We calculated the lattice parameter a, density and maximum zone-centre phonon frequency without LO shift of 8 crystals of space group P3m1 that contain bismuth with PBE in GPAW 26.7.0. The results are collected in the table below.

```
crystal     a (Å)  density (g/cm³)  max. phonon at Γ, no LO shift (cm⁻¹)
AlBiAsP    3.9777              5.0                                   436
Li3LaBiP   4.4969              5.2                                   406
Al3BiSbP   4.2733              4.4                                   404
Na3Li3Bi2  5.1688              4.0                                   292
AlInBiAs   4.4024              5.7                                   270
AlGaBi2    4.5370              6.4                                   270
Ga2BiAs    4.3018              6.2                                   233
GaInBi2    4.6785              6.8                                   167
```

AlBiAsP has the highest maximum zone-centre phonon frequency without LO shift, 436 cm⁻¹. GaInBi2 has the lowest, 167 cm⁻¹. As a rule of thumb for this table, the higher the density, the lower the maximum zone-centre phonon frequency without LO shift. Not every pair of crystals follows it. Compare AlBiAsP and Na3Li3Bi2. AlBiAsP has the higher density, 5.0 g/cm³ against 4.0 g/cm³. Its maximum zone-centre phonon frequency without LO shift, however, is higher: 436 cm⁻¹ against 292 cm⁻¹. Split the table in two groups. The 3 crystals that contain phosphorus have a mean maximum zone-centre phonon frequency without LO shift of 415 cm⁻¹, and all others have a mean of 246 cm⁻¹.

This type of calculation does not establish that all of these crystals can be made, and some of them have never existed outside calculations.